**Table of effective hole mass, shear modulus and maximum zone-centre phonon frequency without LO shift for crystals with the fluorite structure**

In this experiment 7 crystals with the fluorite structure were calculated with PBEsol in GPAW, and their effective hole mass, shear modulus and maximum zone-centre phonon frequency without LO shift are set out below.

| crystal | hole mass (mₑ) | shear modulus (GPa) | max. phonon at Γ, no LO shift (cm⁻¹) |
|---|---|---|---|
| ZrO2 | 0.7 | 113.0 | 571 |
| TiO2 | 0.6 | 88.7 | 579 |
| CeO2 | 1.3 | 81.3 | 436 |
| CaF2 | 1.9 | 42.0 | 319 |
| SrF2 | 2.2 | 34.4 | 284 |
| CdF2 | 2.8 | 30.8 | 304 |
| BaCl2 | 1.1 | 13.0 | 165 |

On the whole, the maximum zone-centre phonon frequency without LO shift is higher where the shear modulus is higher. ZrO2 and TiO2 do not fit the pattern. With 113.0 GPa, ZrO2 has a higher shear modulus than TiO2 with 88.7 GPa, yet the maximum zone-centre phonon frequency without LO shift of ZrO2 (571 cm⁻¹) is lower than that of TiO2 (579 cm⁻¹). Of the crystals in the table, ZrO2 has the highest shear modulus, at 113.0 GPa, and BaCl2 the lowest, at 13.0 GPa.